## Gap between filled and empty levels, substitution energy, change in volume per atom and distance to the site's neighbours of indium-doped crystals that contain gallium

For each of 11 indium-doped crystals that contain gallium, the gap between filled and empty levels, substitution energy, change in volume per atom and distance to the site's neighbours were calculated using r2SCAN as implemented in VASP 6.6.1, and the results are collected in the following table.

| crystal | crystal structure | defect | gap between filled and empty levels (eV) | substitution energy (eV) | change in volume (%) | mean distance to neighbours (Å) |
|---|---|---|---|---|---|---|
| Ti3Ga | P6_3/mmc | In-doped, cell of 24 atoms | 0.000 | 0.82 | 1.9 | 2.8935 |
| GaAlSb2 | Pm | In-doped, cell of 24 atoms | 0.753 | 0.08 | 1.7 | 2.7871 |
| Al4GaSb2As3 | Imm2 | In-doped, cell of 30 atoms | 1.141 | 0.33 | 1.3 | 2.6784 |
| Al6GaSbP6 | R3m | In-doped, cell of 42 atoms | 0.000 | 0.81 | 0.8 | 2.6379 |
| AlGa2As3 | P6_3mc | In-doped, cell of 36 atoms | 1.122 | 0.25 | 1.3 | 2.6026 |
| Ga3AgAs2Se2 | P-4m2 | In-doped, cell of 32 atoms | 0.381 | 0.13 | 1.5 | 2.6010 |
| Ga6As5P | P3m1 | In-doped, cell of 36 atoms | 1.054 | 0.15 | 1.2 | 2.5712 |
| AlGaAsP | R3m | In-doped, cell of 28 atoms | 1.493 | 0.80 | 1.6 | 2.5628 |
| Al4Ga2P3N3 | P3m1 | In-doped, cell of 48 atoms | 0.000 | 1.27 | 1.1 | 2.4160 |
| MgGa2SiN4 | I-42m | In-doped, cell of 40 atoms | 3.096 | 1.41 | 1.7 | 2.1183 |
| MgScGaO4 | R3m | In-doped, cell of 28 atoms | 0.000 | 4.61 | 3.7 | 2.0826 |

The data do not reveal any clear connection between the gap between filled and empty levels and the substitution energy.